Lattice parameter a and maximum atomic spin moment for a set of crystals of space group P31m

The table lists the lattice parameter a and maximum atomic spin moment of 11 crystals of space group P31m, calculated with PBE+U in VASP 6.6.1.

| crystal | a (Å) | max. spin moment of an atom (μB) |
|---|---|---|
| V3In3Ni2O14 | 8.35 | 1.8 |
| Sr5NiSn3O12 | 10.20 | 1.7 |
| V5Tl3O14 | 8.82 | 0.0 |
| Cr5Fe3O14 | 8.57 | 3.8 |
| Cs3Co5O9 | 9.12 | 2.7 |
| V5In3O14 | 8.84 | 0.0 |
| V3Mn2Tl3O14 | 8.71 | 1.9 |
| V2Mn3In3O14 | 9.52 | 4.1 |
| Mn5In3O14 | 9.39 | 4.2 |
| Cs3Cr5O9 | 9.14 | 3.1 |
| Mn5Tl3O14 | 8.65 | 3.0 |

The maximum atomic spin moment does not rise or fall with the lattice parameter a in any consistent manner here. A mean maximum atomic spin moment of 1.6 μB is found for the 5 crystals that contain vanadium, against 3.1 μB for the remaining ones.